The table lists the bulk modulus, volume per atom, Poisson's ratio and shear modulus of 6 crystals of space group P2, which I calculated with PET-OMat-S in UPET.

| crystal | bulk modulus (GPa) | volume per atom (Å³) | Poisson's ratio | shear modulus (GPa) |
|---|---|---|---|---|
| MgCdW2O8 | 124.46 | 12.38 | 0.31 | 52.7 |
| ZrTiSi2Ge2 | 116.04 | 16.45 | 0.22 | 81.5 |
| MgZnW2O8 | 136.11 | 11.51 | 0.30 | 62.2 |
| Cd6TeSe3S2 | 48.44 | 26.25 | 0.32 | 19.3 |
| MgZnTe2O8 | 122.71 | 11.58 | 0.28 | 63.0 |
| MgHgW2O8 | 115.92 | 12.70 | 0.34 | 40.4 |

The Poisson's ratio and the shear modulus tend to run against each other: a higher Poisson's ratio mostly comes with a lower shear modulus. MgHgW2O8 and Cd6TeSe3S2 go against this. MgHgW2O8 has the higher Poisson's ratio of the two (0.34 against 0.32), but its shear modulus of 40.4 GPa is higher than the 19.3 GPa of Cd6TeSe3S2.

Replacing one element by the next in its group, as in MgZnW2O8 0.30, MgCdW2O8 0.31, MgHgW2O8 0.34, raises the Poisson's ratio at each step. The highest Poisson's ratio I found is that of MgHgW2O8 (0.34). The lowest Poisson's ratio is that of ZrTiSi2Ge2 (0.22).